Computed c-axis product of resistivity and mean free path and basal-plane Drude plasma energy across crystals of two elements

Here we compare c-axis product of resistivity and mean free path and basal-plane Drude plasma energy for 10 crystals of two elements. The values come from calculations with r2SCAN+rVV10, run in the unnamed code.

| crystal | structure | c-axis product of resistivity and mean free path (×10⁻¹⁶ Ω m²) | basal-plane Drude plasma energy (eV) |
|---|---|---|---|
| AgSn2 | R-3m | 11.530 | 8.5 |
| AuSn2 | R-3m | 14.307 | 7.9 |
| CoW | P4/mmm | 9.390 | 7.1 |
| CuW | P4/mmm | 10.399 | 7.5 |
| InAg3 | I4/mmm | 8.834 | 8.8 |
| RhW | P4/mmm | 8.639 | 7.5 |
| IrW | P4/mmm | 10.107 | 7.7 |
| InNi3 | I4/mmm | 6.917 | 3.9 |
| AgPd | P4/nmm | 12.080 | 6.6 |
| CuSn2 | fluorite | 9.692 | 9.1 |

No clear link between c-axis product of resistivity and mean free path and basal-plane Drude plasma energy appears here. Group the crystals by whether they contain tin. There are 3 that do, with a mean c-axis product of resistivity and mean free path of 11.843 ×10⁻¹⁶ Ω m². The others have a mean of 9.481 ×10⁻¹⁶ Ω m².